# Calculated band gaps for crystals that contain indium

Listed here are 11 crystals that contain indium with their band gaps. These are calculated values, obtained with r2SCAN in VASP, not measurements. All structures were first relaxed with PBE. Only then were the listed properties calculated, with a different method. The mean atomic mass needs no calculation of this kind, since it is fixed by the formula of each crystal.

| crystal | band gap (eV) | mean atomic mass (u) |
|---|---|---|
| AlInAsP (Pm) | 1.371 | 62 |
| Lu2AlGaIn2N6 (Pm) | 1.847 | 63 |
| Ta4AlInC2 (P-6m2) | 0.000 | 111 |
| GaIn2As2P (P3m1) | 0.157 | 80 |
| In3SbP2 (C222_1) | 0.355 | 88 |
| In2CdSe4 (I-42m) | 1.142 | 94 |
| Al2In2As3P (R3m) | 0.978 | 67 |
| In2Bi3Sb (P-6m2) | 0.000 | 163 |
| Al2In2BN5 (R3m) | 1.009 | 36 |
| GaInSb2 (P3m1) | 0.000 | 107 |
| Sc2InN3 (P-3m1) | 1.433 | 41 |

The band gap and the mean atomic mass tend to run in opposite directions here. Where the band gap is larger, the mean atomic mass is mostly lower. Lu2AlGaIn2N6 and Al2In2BN5 show an exception. The band gap is larger for Lu2AlGaIn2N6 (1.847 eV, against 1.009 eV for Al2In2BN5), yet the mean atomic mass of Lu2AlGaIn2N6 is higher: 63 u against 36 u. The 3 crystals that contain nitrogen have a mean band gap of 1.430 eV. For the others the mean is 0.500 eV.